## Density and lattice parameter a of crystals of space group I4mm that contain silicon

For 8 crystals of space group I4mm that contain silicon we calculated the density and lattice parameter a with PBEsol, using SIESTA, and collected the results in the table below. Keep in mind that the mean atomic mass is fixed by the formula alone and is not a calculated result.

```
crystal,density (g/cm³),a (Å),mean atomic mass (u)
BaPtSi3,7.15,4.4036,83.3
VW3Si7Ge,8.99,4.5241,72.6
W3MoSi7Ge,9.34,4.5513,76.4
NbW3Si7Ge,9.13,4.5680,76.1
SrCdSi3,4.52,4.5918,56.9
ZrW3Si7Ge,8.88,4.5970,76.0
WSiO5,4.66,4.9380,41.7
ScZr2HfCu4Si8,6.10,5.2161,55.3
```

As a rule, the mean atomic mass is lower where the lattice parameter a is larger. This is a tendency, not a strict law. NbW3Si7Ge and VW3Si7Ge go against this tendency. NbW3Si7Ge has the larger lattice parameter a of the two (4.5680 Å against 4.5241 Å), yet its mean atomic mass (76.1 u) is higher than that of VW3Si7Ge (72.6 u). Of the crystals in the table, 4 contain germanium. Their lattice parameter a averages 4.5601 Å, while the other crystals average 4.7874 Å.